The surface energy and band gap of films with (11-20) faces that contain sulfur

What follows is a set of 14 films with (11-20) faces that contain sulfur, with the surface energy and band gap of each worked out by calculation with r2SCAN in VASP 6.6.1.

| crystal | crystal structure | film | surface energy (J/m²) | band gap (eV) |
|---|---|---|---|---|
| Zn2Cd2HgS5(11-20) | R3m | 4.0 Å | 0.308 | 2.481 |
| NaLuS2(11-20) | R-3m | 5.8 Å | 1.078 | 2.179 |
| Cd5SeS4(11-20) | R3m | 8.3 Å | 0.420 | 2.027 |
| CdPbTeS(11-20) | R3m | 6.3 Å | 0.212 | 2.185 |
| GeSnSeS(11-20) | R3m | 8.0 Å | 0.192 | 1.083 |
| CrCuS2(11-20) | R3m | 5.2 Å | 0.799 | 0.000 |
| NaBiS2(11-20) | R-3m | 16.3 Å | 0.488 | 1.931 |
| MgZnSeS(11-20) | P3m1 | 4.0 Å | 0.425 | 3.545 |
| NiS(11-20) | NiAs type | 6.8 Å | 0.278 | 0.000 |
| Zn3SeS2(11-20) | P3m1 | 3.9 Å | 0.388 | 3.213 |
| Mg3HgSe2S2(11-20) | P3m1 | 10.4 Å | 0.464 | 2.145 |
| Li2S(11-20) | P6_3/mmc | 9.7 Å | 0.529 | 3.787 |
| NbS(11-20) | NiAs type | 9.8 Å | 1.124 | 0.000 |
| MgS(11-20) | wurtzite | 14.1 Å | 0.650 | 4.124 |

The surface energy and the band gap show no clear relation to each other here. NbS(11-20) has the highest surface energy in the table, 1.124 J/m², and GeSnSeS(11-20) the lowest surface energy, 0.192 J/m². A mean surface energy of 0.313 J/m² for the 3 crystals that contain cadmium compares with 0.583 J/m² for all the others.